# Computed elastic constant C13, elastic constant C44 and density for crystals that contain oxygen

Calculated values of elastic constant C13, elastic constant C44 and density for 11 crystals that contain oxygen are collected in the table. The calculations used SevenNet-0 in SevenNet 0.13.0. Unlike the other columns, the mean atomic mass comes from the formula, not from the calculations.

```json
[
  {"crystal": "ScAlO3 (R-3)", "C13 (GPa)": 117, "mean atomic mass (u)": 24.0, "C44 (GPa)": 98, "density (g/cm³)": 3.9},
  {"crystal": "Ca2VCoO6 (P4/mmm)", "C13 (GPa)": 99, "mean atomic mass (u)": 28.6, "C44 (GPa)": 61, "density (g/cm³)": 4.3},
  {"crystal": "Y2ScBiO6 (R3)", "C13 (GPa)": 99, "mean atomic mass (u)": 52.8, "C44 (GPa)": 53, "density (g/cm³)": 6.0},
  {"crystal": "ScTiAlBiO6 (R3)", "C13 (GPa)": 95, "mean atomic mass (u)": 42.5, "C44 (GPa)": 41, "density (g/cm³)": 6.0},
  {"crystal": "MgZnCu2O4 (P3m1)", "C13 (GPa)": 94, "mean atomic mass (u)": 35.1, "C44 (GPa)": 20, "density (g/cm³)": 4.9},
  {"crystal": "Zr2SnPbO6 (P4/mmm)", "C13 (GPa)": 94, "mean atomic mass (u)": 60.4, "C44 (GPa)": 47, "density (g/cm³)": 6.8},
  {"crystal": "CaNb2PbO6 (P4/mmm)", "C13 (GPa)": 93, "mean atomic mass (u)": 52.9, "C44 (GPa)": 30, "density (g/cm³)": 6.5},
  {"crystal": "GaCuSn2O6 (R3)", "C13 (GPa)": 89, "mean atomic mass (u)": 46.7, "C44 (GPa)": 36, "density (g/cm³)": 6.6},
  {"crystal": "ScAlAg2O4 (P-3m1)", "C13 (GPa)": 76, "mean atomic mass (u)": 44.0, "C44 (GPa)": 14, "density (g/cm³)": 5.7},
  {"crystal": "YSc2AlO6 (R-3)", "C13 (GPa)": 61, "mean atomic mass (u)": 30.2, "C44 (GPa)": 56, "density (g/cm³)": 4.1},
  {"crystal": "FeAsO3 (R3m)", "C13 (GPa)": 37, "mean atomic mass (u)": 35.8, "C44 (GPa)": 4, "density (g/cm³)": 4.3}
]
```

Crystals with a higher elastic constant C13 mostly have a higher elastic constant C44 as well, though not without exceptions. Against the trend, the elastic constant C44 of MgZnCu2O4 (20 GPa) is lower than that of YSc2AlO6 (56 GPa), even though the elastic constant C13 of MgZnCu2O4 is higher, 94 GPa against 61 GPa. Looking at the elastic constant C13 alone, the range runs from 37 GPa for FeAsO3 to 117 GPa for ScAlO3.